Calculations with MACE-MPA-0 in MACE give the minimum optical phonon frequency, maximum zone-centre phonon frequency without LO shift and volume per atom of the 13 crystals of space group I4/mmm listed in the table below. The mean atomic mass in the table is not a result of the calculations. It follows directly from the formula.

```
crystal	min. optical phonon at Γ (cm⁻¹)	max. phonon at Γ, no LO shift (cm⁻¹)	mean atomic mass (u)	volume per atom (Å³)
BaMg4	65.0	214	46.91	32.06
Sr4As2O	57.4	313	73.76	27.89
CaReBiSb	-103.6	151	139.26	25.01
Hf3Nb2S10	-51.5	274	69.46	19.57
Gd2AsO2	13.6	524	84.28	18.94
TaNb2W2	86.2	237	146.89	17.32
NiAg3	100.6	172	95.58	16.19
Al2Cu	139.4	231	39.17	14.60
Ti2N2O	198.2	698	27.95	14.48
Sc2SO2	-38.5	578	30.79	14.05
AlCu5Au2	60.4	276	92.33	13.82
HfMo3N4	-158.4	444	65.30	10.85
ZrV2N3	58.5	522	39.19	10.23
```

The minimum optical phonon frequency spans a range from -158.4 cm⁻¹ for HfMo3N4 up to 198.2 cm⁻¹ for Ti2N2O. For the crystals at hand, the mean atomic mass does not follow the minimum optical phonon frequency in any recognisable way.

By convention, imaginary phonon frequencies are listed in the table as negative numbers. A structure with such a frequency is not stable in this form.